# Electron affinity, minimum direct gap and ionisation energy for a set of films that contain gallium

I run PBE+D3(BJ) calculations in VASP for 12 films that contain gallium, and the table shows the resulting electron affinity, minimum direct gap and ionisation energy. The structures come from an earlier relaxation with PBEsol, not with the method used here.

| crystal | crystal structure | film | electron affinity (eV) | minimum direct gap (eV) | ionisation energy (eV) |
|---|---|---|---|---|---|
| Ga3InP4(010) | Cm | 3.9 Å | 3.68 | 2.1 | 5.5 |
| GaP(11-20) | wurtzite | 3.8 Å | 3.81 | 2.0 | 5.8 |
| Ga3SbAs2(11-20) | P3m1 | 4.1 Å | 3.76 | 1.5 | 5.0 |
| AlGaInN3(010) | Cm | 9.7 Å | 4.22 | 1.4 | 5.4 |
| Ga2InN3(100) | Cmc2_1 | 9.9 Å | 4.78 | 1.3 | 6.1 |
| GaCuSe2(110) | I-42d | 7.9 Å | 4.00 | 1.1 | 5.1 |
| GaInAs2(11-20) | R3m | 8.3 Å | 3.89 | 1.0 | 4.9 |
| GaAlSb2(11-20) | R3m | 8.7 Å | 4.05 | 1.0 | 4.7 |
| Ga2BSb2As(100) | Imm2 | 4.0 Å | 3.90 | 1.0 | 4.8 |
| GaAs(110) | zinc blende | 16.1 Å | 4.01 | 0.9 | 4.9 |
| AlGa2SbAs2(100) | Imm2 | 8.3 Å | 4.02 | 0.7 | 4.7 |
| AlGa2As3(11-20) | P3m1 | 6.0 Å | 4.87 | 0.6 | 5.1 |

On the whole, the minimum direct gap rises with the ionisation energy: where the ionisation energy is higher, the minimum direct gap tends to be larger too. Against this tendency, AlGa2As3(11-20) has a higher ionisation energy than GaAlSb2(11-20) (5.1 eV against 4.7 eV) and yet a smaller minimum direct gap (0.6 eV against 1.0 eV). I find the same kind of exception when I compare Ga2InN3(100) with Ga3InP4(010). With 6.1 eV against 5.5 eV, Ga2InN3(100) has the higher ionisation energy, and still its minimum direct gap is smaller: 1.3 eV, where Ga3InP4(010) gives 2.1 eV. Averaged over the crystals that contain arsenic, 6 in all, the minimum direct gap is 0.9 eV. For the rest it is 1.5 eV.